Below are the volume per atom and density for 7 crystals that contain lead, calculated with PBE as implemented in VASP 6.6.1.

```
crystal   structure  volume per atom (Å³)  density (g/cm³)
Fe3Pb         Fm-3m                 13.51            11.52
KGe3Pb        Pm-3m                 35.84             4.30
Pb4Te3Se     P4/mmm                 34.18             7.84
PbSe         I4_1md                 30.27             7.85
Ta2PbO3        Amm2                 15.41            11.08
RePb          Fd-3m                 19.98            16.35
Sc2Pb        P6/mmm                 24.14             6.81
```

The volume per atom and the density broadly run against each other here: where the first is larger, the second is usually lower. This does not hold for Pb4Te3Se and Sc2Pb: the volume per atom of Pb4Te3Se is larger (34.18 Å³ compared with 24.14 Å³), but its density is higher, 7.84 g/cm³ against 6.81 g/cm³. What makes Pb4Te3Se the denser crystal, despite its larger volume per atom, is its mean atomic mass of 161.32 u, compared with 99.04 u for Sc2Pb. Since density is mean atomic mass over volume per atom, the heavier atoms are the reason. The volume per atom is largest for KGe3Pb, at 35.84 Å³, and smallest for Fe3Pb, at 13.51 Å³.